## Table of ionisation energy, band gap and mean nearest-neighbour distance for films that contain zinc

The table lists the ionisation energy, band gap and mean nearest-neighbour distance of 11 films that contain zinc. All values were calculated with PBEsol in VASP.

| crystal | crystal structure | film | ionisation energy (eV) | band gap (eV) | mean nearest-neighbour distance (Å) |
|---|---|---|---|---|---|
| MgZnO2(11-20) | R3m | 4.9 Å | 5.499 | 2.1 | 1.89 |
| HfZnO3(11-20) | R3c | 10.6 Å | 6.770 | 2.9 | 1.96 |
| Mg3ZnSnO5(100) | – | 9 Å, Sn at the surface | 5.205 | 0.8 | 2.02 |
| ZnSnTeC(11-20) | R3m | 3.8 Å | 5.064 | 1.3 | 2.13 |
| ZnP2(001) | P4_12_12 | 13.8 Å | 5.030 | 1.4 | 2.22 |
| ZnS(110) | zinc blende | 9.5 Å | 6.016 | 2.4 | 2.28 |
| Zn2TeS(11-20) | P3m1 | 8.1 Å | 5.491 | 2.0 | 2.35 |
| Zn2PI(11-20) | P3m1 | 6.0 Å | 5.593 | 2.1 | 2.36 |
| CaZn2P2(11-20) | P-3m1 | 6.0 Å | 4.286 | 0.7 | 2.46 |
| MgZnTe2(11-20) | R3m | 8.8 Å | 5.546 | 2.1 | 2.64 |
| Mg2ZnHg2Te5(010) | Cm | 9.0 Å | 5.346 | 1.4 | 2.70 |

The table shows a link between the two properties. A larger band gap mostly comes with a higher ionisation energy. ZnP2(001) does not fit the pattern when set beside Mg3ZnSnO5(100). Its band gap is larger (1.4 eV against 0.8 eV). Its ionisation energy is lower (5.030 eV against 5.205 eV). At the top of the range in band gap stands HfZnO3(11-20), with 2.9 eV. At the bottom stands CaZn2P2(11-20), with 0.7 eV.